# Table of elastic constant C44, maximum zone-centre phonon frequency without LO shift, volume per atom and minimum optical phonon frequency for crystals of four elements

The table lists elastic constant C44, maximum zone-centre phonon frequency without LO shift, volume per atom and minimum optical phonon frequency for 12 crystals of four elements, calculated with SevenNet-0 in SevenNet 0.13.0.

```
crystal	structure	C44 (GPa)	max. phonon at Γ, no LO shift (cm⁻¹)	volume per atom (Å³)	min. optical phonon at Γ (cm⁻¹)
ScAl2GaSb4	P4/mmm	7.15	180.9	24.558	14
Y4ZnAs4O	P-43m	42.00	438.7	22.680	60
NaNiCuS2	P3m1	11.55	269.1	16.772	52
TiNbAlMo	F-43m	22.86	228.3	16.419	91
AlGa2PN2	I-4m2	54.63	540.2	14.189	103
ZrHfCd2O6	P4/mmm	28.80	818.4	14.045	-295
ZrHfCu6B	P4mm	37.32	477.7	13.456	66
Co3NiSiSn	P3m1	35.60	295.0	12.256	105
TiAl2CoNi2	P3m1	34.93	311.3	12.235	95
Cd2Fe6CN	P4/mmm	46.22	549.6	11.646	82
ZnGa4CdO8	F-43m	79.54	717.8	11.393	115
ZrHfTiN3	P3m1	146.27	541.1	11.211	103
```

Broadly, a crystal with a higher elastic constant C44 also has a higher maximum zone-centre phonon frequency without LO shift. This does not hold for Y4ZnAs4O and ZrHfCd2O6. Although Y4ZnAs4O has the higher elastic constant C44 (42.00 GPa against 28.80 GPa), its maximum zone-centre phonon frequency without LO shift of 438.7 cm⁻¹ is lower than the 818.4 cm⁻¹ of ZrHfCd2O6.

Negative frequencies in the table denote imaginary modes, so the structure is not stable in this form.